Computed values of volume per atom, electron–phonon coupling constant and density in crystals of space group Fm-3m

Each row of the table is one of 12 crystals of space group Fm-3m. The columns hold volume per atom, electron–phonon coupling constant and density. These were obtained from calculations with r2SCAN in the unnamed plane-wave code.

```
crystal	volume per atom (Å³)	electron–phonon coupling λ	density (g/cm³)
Zn2Ni6C	10.5	0.07	8.71
NiCu7	11.3	0.09	9.27
Cu7Pd	11.9	0.10	9.58
Cu7Rh	11.8	0.15	9.62
CuAg7	16.6	0.17	10.22
LiAg7	17.0	0.18	9.30
InPd6Sn	16.0	0.33	11.32
Al7Ag	16.1	0.40	3.82
Pt7Sn	15.8	0.41	19.50
AlIr7	14.1	0.42	20.21
CuPt7	14.9	0.48	19.95
AlRu7	13.6	0.97	11.21
```

- The largest electron–phonon coupling constant in the table is that of AlRu7, 0.97. The smallest is that of Zn2Ni6C, 0.07.
- The density and the electron–phonon coupling constant mostly rise together. Where the density is higher, the electron–phonon coupling constant is usually larger too.
- Cu7Pd and Al7Ag are an example of an exception. Although the density of Cu7Pd is higher, at 9.58 g/cm³ against 3.82 g/cm³, its electron–phonon coupling constant is smaller, at 0.10 against 0.40.
- The 3 crystals that contain aluminium have a mean electron–phonon coupling constant of 0.60. The other crystals have a mean electron–phonon coupling constant of 0.22.